# The lattice parameter a and Young's modulus of crystals of space group Pnnm

What follows is a table of 12 crystals of space group Pnnm, each given with its lattice parameter a and Young's modulus. None of these figures was measured: they come from calculations with PBE, carried out in VASP.

```
crystal  a (Å)  Young's modulus (GPa)
WMoN2     4.95                  573.8
OsP2      5.13                  377.6
FeP2      4.96                  360.9
RuP2      5.14                  335.4
OsAs2     5.48                  288.7
FeAs2     5.31                  265.4
RuAs2     5.49                  257.9
RuSb2     6.02                  191.6
InS       4.88                   34.6
InSe      4.94                   32.8
InTe      5.06                   30.2
SrCl2     6.72                   19.6
```

Knowing the Young's modulus of one of these crystals says little about its lattice parameter a. Replacing one element by its heavier neighbours in the same group lowers the Young's modulus each time: RuP2 335.4 GPa, RuAs2 257.9 GPa, RuSb2 191.6 GPa. The Young's modulus ranges from 19.6 GPa for SrCl2 to 573.8 GPa for WMoN2.